All values in the following table come from PET-MAD-S 1.6 calculations in UPET 0.3.1 and give the Poisson's ratio, elastic constant C11, maximum zone-centre phonon frequency without LO shift and elastic constant C33 of 19 crystals that contain molybdenum.

| crystal | Poisson's ratio | C11 (GPa) | max. phonon at Γ, no LO shift (cm⁻¹) | C33 (GPa) |
|---|---|---|---|---|
| Zr2HfMoF12 (R-3m) | 0.341 | 130.5 | 579 | 92.6 |
| CaMoGeO6 (P312) | 0.312 | 260.0 | 759 | 121.4 |
| MoSiAs (P4/nmm) | 0.233 | 248.8 | 485 | 309.5 |
| Mo2SiP (P-6m2) | 0.179 | 364.1 | 456 | 480.4 |
| HfMoC2 (P4/mmm) | 0.286 | 423.4 | 625 | 561.4 |
| MoTeO6 (P4mm) | 0.241 | 354.8 | 972 | 374.1 |
| TaWMoC2 (R3m) | 0.295 | 413.3 | 599 | 441.4 |
| NbMo2 (P-3m1) | 0.300 | 260.0 | 194 | 246.5 |
| TiMoGe2 (P4mm) | 0.251 | 250.9 | 341 | 346.7 |
| Rh9Mo (P-6m2) | 0.310 | 400.7 | 245 | 448.6 |
| CsLaMoO5 (P4/nmm) | 0.361 | 103.7 | 850 | 37.3 |
| Li6MoO6 (R-3) | 0.269 | 150.8 | 780 | 161.1 |
| HfMoSiC (R3m) | 0.296 | 301.1 | 633 | 333.1 |
| MoSn3S8 (R-3m) | 0.246 | 68.9 | 338 | 103.8 |
| ZrMoCN (P3m1) | 0.222 | 424.7 | 625 | 536.0 |
| CaTiMoO6 (P312) | 0.304 | 252.1 | 762 | 108.7 |
| TaMo2N3 (R32) | 0.286 | 395.3 | 479 | 461.5 |
| WMoO4 (P-42_1m) | 0.279 | 358.0 | 817 | 463.3 |
| PdMoGe (P4/nmm) | 0.429 | 211.0 | 235 | 305.3 |

No clear trend links the maximum zone-centre phonon frequency without LO shift to the elastic constant C33 in the data shown here. Looking at the maximum zone-centre phonon frequency without LO shift, the values span from 194 cm⁻¹ for NbMo2 to 972 cm⁻¹ for MoTeO6. Splitting the table helps here: the 6 crystals that contain oxygen reach a mean maximum zone-centre phonon frequency without LO shift of 823 cm⁻¹, and the remaining ones 449 cm⁻¹. TiMoGe2 and MoSn3S8 have nearly the same maximum zone-centre phonon frequency without LO shift, 341 cm⁻¹ and 338 cm⁻¹, yet their elastic constant C33 differs clearly, at 346.7 GPa and 103.8 GPa.